The following table gives the Young's modulus and elastic constant C13 of 6 crystals of space group R3m, as calculated with PBE in the unnamed plane-wave code.

| crystal | Young's modulus (GPa) | C13 (GPa) |
|---|---|---|
| In4P3N | 74 | 38.07 |
| B4P3N | 319 | 53.14 |
| Al4P3N | 113 | 51.49 |
| Sn4Te3S5 | 27 | 17.96 |
| Al5As2P3 | 111 | 38.22 |
| Ga4P3N | 113 | 42.28 |

On the whole, the Young's modulus increased with the elastic constant C13, so that crystals with a higher elastic constant C13 mostly had a higher Young's modulus. The Young's modulus was highest for B4P3N, at 319 GPa, and lowest for Sn4Te3S5, at 27 GPa.